# Exercise: gap between filled and empty levels and maximum shift of a host atom for point defects in crystals that contain tellurium

The gap between filled and empty levels and maximum shift of a host atom of 11 point defects in crystals that contain tellurium were calculated with PBE. The program was SIESTA. The results are in the table.

| crystal | crystal structure | defect | gap between filled and empty levels (eV) | max. shift of a host atom (Å) |
|---|---|---|---|---|
| Cd8Te3Se5 | Cm | Cd vacancy (site 7 of 8), cell of 31 atoms | 0.0 | 0.41 |
| Cd4Te2SeS | P3m1 | Cd vacancy (next to 4 Te), cell of 31 atoms | 0.0 | 0.35 |
| Y2Te2S | – | Y vacancy, sheet, cell of 34 atoms | 0.0 | 1.16 |
| Sb4AsTe4Br | – | Te vacancy (site 2 of 4), sheet, cell of 19 atoms | 0.1 | 1.05 |
| GeSb2Te3Se | – | Te vacancy (next to 3 Ge and 3 Sb), sheet, cell of 27 atoms | 0.4 | 0.28 |
| HgZnTe2 | R3m | Te-on-Zn antisite, cell of 28 atoms | 0.5 | 0.43 |
| Bi2Te3 | – | Te vacancy (3-fold site), sheet, cell of 34 atoms | 0.6 | 0.16 |
| CdPb5TeS5 | Cm | Pb vacancy (site 5 of 5), cell of 23 atoms | 0.7 | 0.83 |
| Zn4Te2SeS | P3m1 | Te vacancy (site 1 of 2), cell of 31 atoms | 0.7 | 1.12 |
| KLiTe | P4/nmm | Te vacancy, −1% biaxial strain in the (001) plane, cell of 23 atoms | 0.8 | 0.15 |
| Y2MgTe4 | P-6m2 | Te vacancy (4-fold site), cell of 27 atoms | 0.8 | 0.61 |

The gap between filled and empty levels and the maximum shift of a host atom show no clear relation in this table. The Y vacancy in Y2Te2S has the largest maximum shift of a host atom in the table, 1.16 Å. The smallest maximum shift of a host atom belongs to the Te vacancy in KLiTe, with 0.15 Å. Take the 4 crystals that contain sulfur. Their maximum shift of a host atom is 0.86 Å on average. The remaining crystals average 0.44 Å.